**Crystals that contain cadmium: minimum direct gaps**

The values in the table are not measured but calculated: minimum direct gaps for 6 crystals that contain cadmium, obtained with LDA+U in Quantum ESPRESSO 7.5. Before these calculations, the structures were relaxed with a different method, PBEsol. Keep in mind that the mean atomic mass needs no calculation of this kind, since the formula alone fixes it. The calculations say nothing about whether each of these crystals can be made. Some of them exist only on paper so far.

```json
[
  {"crystal": "Be4CdSe3S2", "structure": "I-4m2", "minimum direct gap (eV)": 2.00, "mean atomic mass (u)": 44.9},
  {"crystal": "Mg4CdSe3S2", "structure": "I-4m2", "minimum direct gap (eV)": 1.85, "mean atomic mass (u)": 51.1},
  {"crystal": "Zn4CdSe3S2", "structure": "I-4m2", "minimum direct gap (eV)": 1.13, "mean atomic mass (u)": 67.5},
  {"crystal": "Cd3SeS2", "structure": "Imm2", "minimum direct gap (eV)": 0.60, "mean atomic mass (u)": 80.1},
  {"crystal": "ZnCdSe2", "structure": "P6_3mc", "minimum direct gap (eV)": 0.51, "mean atomic mass (u)": 83.9},
  {"crystal": "MgCdTe2", "structure": "P3m1", "minimum direct gap (eV)": 1.17, "mean atomic mass (u)": 98.0}
]
```

In this set, no crystal has a minimum direct gap above that of Be4CdSe3S2 (2.00 eV), and none has one below that of ZnCdSe2 (0.51 eV). On the whole, the mean atomic mass decreases as the minimum direct gap increases. Not every pair follows this. Although MgCdTe2 has a larger minimum direct gap than Cd3SeS2 (1.17 eV against 0.60 eV), its mean atomic mass is higher (98.0 u against 80.1 u).